### Table of degree of spin polarisation near the Fermi level and density: crystals that contain palladium

The degree of spin polarisation near the Fermi level and density below were calculated for 7 crystals that contain palladium with PBE, using VASP.

| crystal | degree of spin polarisation (%) | density (g/cm³) |
|---|---|---|
| MnPdSb (half-Heusler) | 49 | 7.82 |
| Fe3PdN (Pm-3m) | 69 | 8.33 |
| Fe3Pd (P-6m2) | 74 | 8.73 |
| MnNi2Pd (P4mm) | 64 | 8.99 |
| Fe3Pd2 (R-3m) | 71 | 9.26 |
| NdPdBi (half-Heusler) | 88 | 9.36 |
| Ni2Pd (CdI2 type) | 77 | 9.84 |

As degree of spin polarisation near the Fermi level rises, density mostly rises too. Compare Fe3PdN with MnNi2Pd. With 69 %, Fe3PdN has the higher degree of spin polarisation near the Fermi level (against 64 %), yet its density of 8.33 g/cm³ is lower than the 8.99 g/cm³ of MnNi2Pd. Of all entries, Ni2Pd has the highest density (9.84 g/cm³) and MnPdSb the lowest (7.82 g/cm³).

As a rule, PBE slightly overestimates volumes and so slightly underestimates densities.